## Crystals of space group P2/c: minimum direct gap, lattice parameter a and lattice parameter b

This table covers 6 crystals of space group P2/c. Its columns give the minimum direct gap, lattice parameter a and lattice parameter b, computed with optB88-vdW using CP2K 2026.2. Keep in mind that the mean atomic mass is not computed. It is fixed by the formula.

```
crystal,minimum direct gap (eV),a (Å),mean atomic mass (u),b (Å)
ZrI4,1.857,7.2845,119.8,8.5058
ZrCl4,3.454,6.2567,46.6,7.3462
HfCl4,3.876,6.2582,64.1,7.3086
SnCl4,1.871,6.2693,52.1,7.2616
TiCl4,2.333,6.0602,37.9,7.1618
ZnWO4,3.002,4.7158,52.2,5.7699
```

- ZrI4 has the largest lattice parameter a here, 7.2845 Å. ZnWO4 has the smallest, 4.7158 Å.
- The lattice parameter a and the lattice parameter b tend to move together. A larger lattice parameter a usually comes with a larger lattice parameter b. There can be exceptions.
- Not every pair follows this. For SnCl4, the lattice parameter a is 6.2693 Å, above the 6.2567 Å of ZrCl4. But the lattice parameter b of SnCl4 is 7.2616 Å, which is smaller than the 7.3462 Å of ZrCl4.